Density and volume per atom for crystals that contain tin

This table holds calculated density and volume per atom for 14 crystals that contain tin. The method was SOGGA, and the program was VASP.

```
crystal,density (g/cm³),volume per atom (Å³)
ZnIn2SnSb4 (Pmm2),5.75,32.52
ZnIn2SnSb4 (I-42m),5.76,32.46
ZnIn2SnSb4 (Amm2),5.78,32.35
Cu2HgSnSeS3 (Cm),6.04,21.36
CdCu2SnTe4 (I-42m),6.20,29.10
Cu2HgSnSe3S (Cm),6.45,23.01
CdCu4HgSn2Te8 (Amm2),6.51,29.12
Zr6AlSnC2 (Fm-3m),6.57,18.12
Cu2HgSnSe4 (I-42m),6.62,23.89
Sn3Te2Se (P-3m1),6.62,28.84
SnO2 (rutile),6.86,12.15
TiCo2Sn (Heusler),8.79,13.43
Cu2AuSn (Amm2),11.95,15.38
PtSn (NiAs type),13.16,19.80
```

Top of the range in density: PtSn, 13.16 g/cm³. Bottom: ZnIn2SnSb4 (Pmm2), 5.75 g/cm³. A higher density usually goes with a smaller volume per atom in this table. Not all pairs follow the trend. CdCu4HgSn2Te8 has a higher density than Cu2HgSnSeS3 (6.51 g/cm³ vs. 6.04 g/cm³). Its volume per atom is larger, though: 29.12 Å³ vs. 21.36 Å³. CdCu4HgSn2Te8 is denser than Cu2HgSnSeS3, although its volume per atom is larger. The reason is mass. The mean atomic mass of CdCu4HgSn2Te8 is 114.1 u. For Cu2HgSnSeS3 it is 77.7 u. Density is mass over volume per atom. The 3 crystals that contain indium have a mean density of 5.76 g/cm³. The rest average 7.80 g/cm³. The density hardly separates CdCu4HgSn2Te8 (6.51 g/cm³) from Zr6AlSnC2 (6.57 g/cm³). The volume per atom does, at 29.12 Å³ and 18.12 Å³.